### Table of Young's modulus, heat capacity at 300 K and linear thermal expansion coefficient at 300 K for crystals that contain lithium

Here 10 crystals that contain lithium are listed with Young's modulus, heat capacity at 300 K and linear thermal expansion coefficient at 300 K. These values were calculated in VASP with PBEsol.

| crystal | structure | Young's modulus (GPa) | isobaric heat capacity at 300 K (J/(K·mol of atoms)) | linear thermal expansion at 300 K (×10⁻⁶/K) |
|---|---|---|---|---|
| LiAg3Br4 | Pm-3m | 32.6 | 26 | 31.3 |
| LiMgPdSn | F-43m | 107.1 | 24 | 17.3 |
| Li2InPt | F-43m | 66.4 | 23 | 15.3 |
| LiZnAs | half-Heusler | 106.2 | 23 | 16.5 |
| NaLiS | P4/nmm | 61.5 | 23 | 27.2 |
| Li2Zn2AsP | P-4m2 | 117.8 | 23 | 15.7 |
| LiAl | Fd-3m | 85.7 | 22 | 20.5 |
| LiNi2Si | Heusler | 183.3 | 21 | 11.8 |
| Li3BrO | Pm-3m | 94.6 | 21 | 22.5 |
| Na2LiCo3O6 | C2/m | 228.8 | 19 | 13.4 |

Of the crystals in the table, Na2LiCo3O6 has the highest Young's modulus, at 228.8 GPa. The lowest Young's modulus belongs to LiAg3Br4, at 32.6 GPa. In most pairs of crystals, the one with the higher Young's modulus has the smaller linear thermal expansion coefficient at 300 K. The tendency fails for LiMgPdSn and Li2InPt. The Young's modulus is 107.1 GPa for LiMgPdSn and 66.4 GPa for Li2InPt. The linear thermal expansion coefficient at 300 K is 17.3 ×10⁻⁶/K for LiMgPdSn and 15.3 ×10⁻⁶/K for Li2InPt, so that of LiMgPdSn is larger.